### Crystals that contain cobalt: mean nearest-neighbour distance, density of states near the Fermi level and maximum zone-centre phonon frequency without LO shift

The following values of mean nearest-neighbour distance, density of states near the Fermi level and maximum zone-centre phonon frequency without LO shift were calculated for 12 crystals that contain cobalt with r2SCAN, using the unnamed code.

| crystal | mean nearest-neighbour distance (Å) | DOS within 0.2 eV of the Fermi level (states/eV per atom) | max. phonon at Γ, no LO shift (cm⁻¹) |
|---|---|---|---|
| CoAuSn (I4/mmm) | 2.655 | 0.7 | 220 |
| CoSe (NiAs type) | 2.435 | 0.8 | 215 |
| Co2NiSi6 (P-3m1) | 2.284 | 0.2 | 418 |
| ZrCo3B2 (P6/mmm) | 2.175 | 0.5 | 659 |
| CoMo (CsCl type) | 2.596 | 0.8 | 230 |
| FeCo (CsCl type) | 2.459 | 0.3 | 279 |
| ThCo2 (cubic Laves) | 2.682 | 1.2 | 245 |
| Al2CoAg (P4/mmm) | 2.547 | 0.2 | 363 |
| CoSi (Pnma) | 2.265 | 0.5 | 469 |
| CaCo2O6 (P-31m) | 1.878 | 0.5 | 685 |
| Mn4Co3Pt (P4/mmm) | 2.503 | 0.7 | 313 |
| CoCu (CsCl type) | 2.437 | 0.9 | 273 |

In most cases, a higher maximum zone-centre phonon frequency without LO shift goes with a smaller mean nearest-neighbour distance. Al2CoAg and CoSe run against this tendency: Al2CoAg has the higher maximum zone-centre phonon frequency without LO shift (363 cm⁻¹ against 215 cm⁻¹), yet its mean nearest-neighbour distance is larger (2.547 Å against 2.435 Å). The maximum zone-centre phonon frequency without LO shift ranges from 215 cm⁻¹ for CoSe to 685 cm⁻¹ for CaCo2O6.